Computed mean nearest-neighbour distance, Drude plasma energy and Fermi velocity of crystals that contain aluminium

The table lists 10 crystals that contain aluminium with their mean nearest-neighbour distance, Drude plasma energy and Fermi velocity, calculated with PBEsol in VASP 6.6.1.

```
crystal,structure,mean nearest-neighbour distance (Å),Drude plasma energy (eV),mean Fermi velocity (×10⁵ m/s)
VAl2,P6/mmm,2.554,3.7,2.40
TiAlCoPt,P4mm,2.571,4.1,2.80
TiAl,WC type,2.835,4.7,3.00
TiAlPtRu,P4mm,2.625,3.7,3.35
Ca2LiAl,Heusler,3.260,2.8,3.49
TiAlCu2,P4mm,2.529,4.7,3.62
AlCoCu2,R-3m,2.533,5.8,3.63
TiAl2,I4/mmm,2.779,4.7,4.47
AlCu3,I4/mmm,2.552,8.5,9.62
LiAlAg2,Heusler,2.701,8.4,12.22
```

Comparing any two crystals, the one with the higher Drude plasma energy usually has the higher Fermi velocity too. For TiAlCoPt and Ca2LiAl, the Drude plasma energy is 4.1 eV and 2.8 eV, and the Fermi velocity is 2.80 ×10⁵ m/s and 3.49 ×10⁵ m/s. Here the crystal with the higher Drude plasma energy has the lower Fermi velocity, against the tendency.